# Computed substitution energy and maximum gap near the Fermi level in point defects in crystals that contain silicon

For 13 point defects in crystals that contain silicon, we collect here the substitution energy and maximum gap near the Fermi level as obtained from PBE calculations carried out in Quantum ESPRESSO 7.5.

| crystal | crystal structure | defect | substitution energy (eV) | max. gap near the Fermi level (eV) |
|---|---|---|---|---|
| RuSi | P2_13 | Fe-doped, cell of 64 atoms | 0.5 | 0.201 |
| Si2SnC3 | Imm2 | P-doped, cell of 30 atoms | 1.5 | 0.677 |
| SiGe2SnO8 | Cmm2 | Bi-doped, cell of 24 atoms | 3.6 | 0.694 |
| ZnSiN2 | R3m | Ga-doped, cell of 28 atoms | 0.3 | 0.771 |
| SiPbC2 | P-4m2 | Al-doped, cell of 32 atoms | 0.5 | 0.927 |
| Mg2SiSnN4 | I-4 | C-doped, cell of 32 atoms | 3.6 | 1.020 |
| SiGeO4 | P2_1/c | Bi-doped, cell of 48 atoms | 4.8 | 1.324 |
| ZnSiO3 | C2/m | N-doped, cell of 30 atoms | 4.2 | 1.489 |
| Y3SiBrN4 | P-43m | In-doped, cell of 36 atoms | 3.9 | 1.577 |
| ZrSi5N8 | I-4 | Bi-doped, cell of 28 atoms | 5.4 | 1.669 |
| Si3N4 | P6_3/m | Se-doped, cell of 28 atoms | 6.7 | 1.733 |
| Si2GeN4 | P2_1/m | O-doped, cell of 28 atoms | −0.2 | 1.985 |
| Si3GeO8 | Cmmm | Al-doped, cell of 48 atoms | −2.5 | 3.771 |

Of all entries, Al-doped Si3GeO8 shows the largest maximum gap near the Fermi level and Fe-doped RuSi the smallest. Knowing the substitution energy of a crystal in this set says little about its maximum gap near the Fermi level. If we separate the 4 crystals that contain germanium from the rest, their mean maximum gap near the Fermi level is 1.944 eV, against 1.118 eV for the others. Throughout, the defects are neutral, and the energies assume that atoms are exchanged with the pure elements.